## Volume per atom, density and band gap in crystals of space group P4mm that contain tin, calculated values

For 14 crystals of space group P4mm that contain tin, the table gives the volume per atom, density and band gap as calculated with LDA using VASP.

| crystal | volume per atom (Å³) | density (g/cm³) | band gap (eV) |
|---|---|---|---|
| Zr3Ag3Sn2 | 19.31 | 8.97 | 0.00 |
| Mn2Al2SnPb | 16.81 | 8.06 | 0.00 |
| Ge2Sn2SeS | 21.34 | 6.40 | 0.00 |
| Ta3Ag3Sn2 | 17.65 | 12.98 | 0.00 |
| CoNiSiSn | 13.25 | 8.28 | 0.00 |
| Hf3Ag3Sn2 | 18.90 | 12.04 | 0.00 |
| CdSnO2 | 16.04 | 6.81 | 0.31 |
| MgCdSn2O4 | 13.55 | 6.71 | 0.56 |
| MgSnO2 | 16.79 | 4.33 | 1.39 |
| SnPbO3 | 13.40 | 9.27 | 1.44 |
| CaSnO3 | 12.94 | 5.31 | 1.74 |
| ZrSnPb2O6 | 13.73 | 8.71 | 2.30 |
| BaSrHfSnO6 | 13.52 | 7.59 | 2.82 |
| Sr2TiSnO6 | 12.34 | 5.89 | 3.07 |

The volume per atom hardly separates Mn2Al2SnPb from MgSnO2 (16.81 Å³ against 16.79 Å³), while the band gap does (0.00 eV against 1.39 eV). In most cases, a crystal with a larger volume per atom has a smaller band gap. MgSnO2 runs against this: its volume per atom is larger than that of CoNiSiSn (16.79 Å³ against 13.25 Å³), yet its band gap is larger (1.39 eV against 0.00 eV).

With LDA, calculated band gaps tend to fall short of measured ones.